**Computed values for crystals that contain silver: effective electron mass, bulk modulus and effective hole mass**

Here we turn to 6 crystals that contain silver, whose effective electron mass, bulk modulus and effective hole mass were calculated with N12. All calculations were made in VASP 6.6.1, and the table below sets out the results.

```
crystal      structure  electron mass (mₑ)  bulk modulus (GPa)  hole mass (mₑ)
AlCd2AgSe4       I-42m               0.101                  52           0.350
Mg2InAgSe4       I-42m               0.142                  48           0.375
LiGa2AgSe4         I-4               0.154                  45           0.413
CaMgInAgSe4        I-4               0.177                  43           0.660
AlAgSiS4           I-4               0.431                  42           1.562
Ca2InAgSe4       I-42m               0.216                  39           3.924
```

The bulk modulus spans a range from 39 GPa for Ca2InAgSe4 up to 52 GPa for AlCd2AgSe4. The crystal that stands first by effective hole mass stands last by bulk modulus, and so on through the whole table without exception.